### Computed c-axis phonon-limited resistivity at 300 K, electron–phonon coupling constant, electron mean free path at 300 K and mean nearest-neighbour distance for crystals of space group P-6m2

This table holds c-axis phonon-limited resistivity at 300 K, electron–phonon coupling constant, electron mean free path at 300 K and mean nearest-neighbour distance for 13 crystals of space group P-6m2. The calculations used r2SCAN as implemented in the unnamed plane-wave code.

| crystal | c-axis phonon-limited resistivity at 300 K (μΩ cm) | electron–phonon coupling λ | electron mean free path at 300 K (nm) | mean nearest-neighbour distance (Å) |
|---|---|---|---|---|
| Ti4InGeC2 | 38.43 | 0.27 | 9.5 | 2.31 |
| ZrMoC2 | 22.04 | 0.32 | 11.7 | 2.22 |
| InAu2Sn | 17.67 | 0.48 | 10.7 | 2.83 |
| Nb5MoN6 | 151.98 | 0.46 | 6.4 | 2.19 |
| TiW2CN2 | 89.54 | 0.16 | 11.7 | 2.16 |
| TaCo6Mo | 12.82 | 0.25 | 8.0 | 2.46 |
| Nb4WC2N3 | 78.75 | 0.31 | 6.4 | 2.22 |
| HfTaAlC | 39.66 | 0.34 | 7.8 | 2.39 |
| TaNb5N6 | 21.27 | 0.19 | 14.0 | 2.21 |
| ZrTaC2 | 47.26 | 1.61 | 1.9 | 2.27 |
| PtRu5 | 16.14 | 0.49 | 5.8 | 2.62 |
| Ru3Mo | 22.85 | 0.82 | 4.0 | 2.67 |
| InCu6Sn | 6.13 | 0.34 | 13.3 | 2.60 |

Crystals with a larger mean nearest-neighbour distance mostly have a lower c-axis phonon-limited resistivity at 300 K. HfTaAlC and TaNb5N6 break the trend. With 2.39 Å, the mean nearest-neighbour distance of HfTaAlC is larger than the 2.21 Å of TaNb5N6. The c-axis phonon-limited resistivity at 300 K of HfTaAlC is higher, though: 39.66 μΩ cm against 21.27 μΩ cm. InAu2Sn and InCu6Sn are also an exception. InAu2Sn has the larger mean nearest-neighbour distance (2.83 Å against 2.60 Å), but its c-axis phonon-limited resistivity at 300 K is higher: 17.67 μΩ cm against 6.13 μΩ cm. Nb5MoN6 and TaNb5N6 match closely in mean nearest-neighbour distance, at 2.19 Å and 2.21 Å. In c-axis phonon-limited resistivity at 300 K they differ clearly, at 151.98 μΩ cm and 21.27 μΩ cm.